## Crystals that contain lanthanum and their volume per atom and elastic constant C33

Here we look at 13 crystals that contain lanthanum. For each one, MACE-MPA-0 calculations in MACE gave the volume per atom and elastic constant C33 shown in the table.

| crystal | volume per atom (Å³) | C33 (GPa) |
|---|---|---|
| LaGaGe (P-6m2) | 23.452 | 118.73 |
| La2AsO2 (I4/mmm) | 20.594 | 117.28 |
| La3YCl4O4 (I4mm) | 19.127 | 57.10 |
| LaCo2SiGe (I4mm) | 16.635 | 164.80 |
| LaTiSeO2 (P4/mmm) | 16.098 | 228.31 |
| LaY2N3 (P-3m1) | 16.029 | 289.67 |
| La2TiSnO6 (R-3) | 14.756 | 107.67 |
| La2MnCdO6 (R-3) | 13.342 | 201.77 |
| LaY3B4O12 (R32) | 12.978 | 145.66 |
| LaSc2GaO6 (R3) | 12.328 | 198.54 |
| LaNbSi2O8 (I-4m2) | 12.252 | 417.37 |
| LaNdB4C4 (P4/m) | 11.206 | 241.48 |
| LaPbB12 (P4/mmm) | 10.541 | 380.45 |

- Among these crystals, LaPbB12 has the smallest volume per atom (10.541 Å³) and LaGaGe the largest (23.452 Å³).
- In most cases a crystal with a higher elastic constant C33 than another has a smaller volume per atom.
- LaY3B4O12 and LaTiSeO2 break the rule: LaTiSeO2 has a higher elastic constant C33 (228.31 GPa against 145.66 GPa) and still a larger volume per atom (16.098 Å³ against 12.978 Å³).
- Averaged over the 3 crystals that contain boron, the volume per atom is 11.575 Å³. The remaining crystals average 16.461 Å³.